Calculations with MACE-MPA-0 in MACE 0.3.16 were carried out for 6 crystals that contain oxygen. The table gives the resulting Young's modulus and Poisson's ratio.

| crystal | Young's modulus (GPa) | Poisson's ratio |
|---|---|---|
| ScAl2BiO6 (P4/mmm) | 265.2 | 0.272 |
| SiGeSnPbO8 (Pmmm) | 216.5 | 0.299 |
| CdAs2O6 (P-31m) | 156.3 | 0.303 |
| LuScIn2O6 (P-3m1) | 150.1 | 0.337 |
| Hf4O (Pm-3m) | 144.9 | 0.330 |
| Mg4HfGeO8 (P3m1) | 90.4 | 0.349 |

No crystal in the table exceeds the Poisson's ratio of Mg4HfGeO8, which is 0.349, and none falls below that of ScAl2BiO6, which is 0.272. Across the table, the Young's modulus tends to decrease as the Poisson's ratio increases, though not in every case. One departure from the trend concerns LuScIn2O6 and Hf4O. With a Poisson's ratio of 0.337, LuScIn2O6 lies above Hf4O at 0.330, but its Young's modulus, 150.1 GPa, is higher than that of Hf4O, 144.9 GPa.

Calculations of this kind do not establish whether all of these crystals can be synthesised, and some of them exist only on paper.